The effective hole mass and volume per atom shown here were calculated for 11 crystals of space group Cm with VASP at the PBE+D3(BJ) level.

```
crystal	hole mass (mₑ)	volume per atom (Å³)
Ta2PdBr3N3	0.7	18.296
AlGaInSe2S	0.4	24.948
Bi4TeSe2S3	0.3	27.729
AlGaIn4Se3S3	0.4	23.645
Sb4Te3S3	0.3	27.674
W5Se4S6	0.7	18.382
In2TeSe	0.2	32.395
W2Se3S	0.8	19.329
ZrHfSe2S2	0.3	22.975
Mo3Se2S4	0.8	18.165
Sn2Se3S	0.6	24.843
```

No crystal in the table exceeds the volume per atom of In2TeSe, 32.395 Å³, and none falls below that of Mo3Se2S4, 18.165 Å³. In general, the volume per atom decreases as the effective hole mass increases, though not in every case. The trend does not always hold. AlGaInSe2S has a larger effective hole mass than ZrHfSe2S2 (0.4 mₑ against 0.3 mₑ), yet its volume per atom is larger: 24.948 Å³ compared with 22.975 Å³. W2Se3S and Ta2PdBr3N3 also run against the trend. The effective hole mass of W2Se3S is larger (0.8 mₑ against 0.7 mₑ), but the volume per atom of W2Se3S, 19.329 Å³, is larger than the 18.296 Å³ found for Ta2PdBr3N3. Averaged over the 3 crystals that contain tellurium, the volume per atom is 29.266 Å³. For the remaining crystals it is 21.323 Å³.

The calculations say nothing about whether all of these crystals can be prepared. A number of them are purely hypothetical so far.